What follows is a table of maximum shift of a host atom, gap between filled and empty levels and maximum atomic spin moment for 10 point defects in crystals that contain oxygen, computed with r2SCAN in VASP.

```
crystal	crystal structure	defect	max. shift of a host atom (Å)	gap between filled and empty levels (eV)	max. spin moment of an atom (μB)
CuAgPO4	P2_1/c	Cu vacancy, cell of 27 atoms	0.619	0.081	0.70
Mg2Zn2CdO5	Cm	Zn vacancy (site 1 of 2), cell of 29 atoms	0.289	0.030	0.37
Ta2CoO6	P4_2/mnm	O vacancy (site 1 of 2), cell of 35 atoms	0.278	0.000	2.56
ZrHfO4	P-4m2	Hf vacancy, cell of 23 atoms	0.277	1.021	0.68
AgReO4	I4_1/a	Ag vacancy, cell of 23 atoms	0.273	0.000	0.23
MnO	R-3m	Mn vacancy, cell of 27 atoms	0.248	0.000	4.45
HfVO4	Pmn2_1	V-on-Hf antisite, cell of 24 atoms	0.232	0.155	1.44
YClO	P4/nmm	Li interstitial, cell of 25 atoms	0.190	0.000	0.11
Al2O3	R-3	Al vacancy (site 3 of 3), cell of 39 atoms	0.181	0.354	0.58
LaGaO3	R-3c	La vacancy, cell of 29 atoms	0.137	0.064	0.61
```

For the La vacancy in LaGaO3 the maximum shift of a host atom is 0.137 Å, the smallest in the set, whereas the Cu vacancy in CuAgPO4 reaches 0.619 Å, the largest. There's no obvious connection between maximum atomic spin moment and maximum shift of a host atom in these numbers.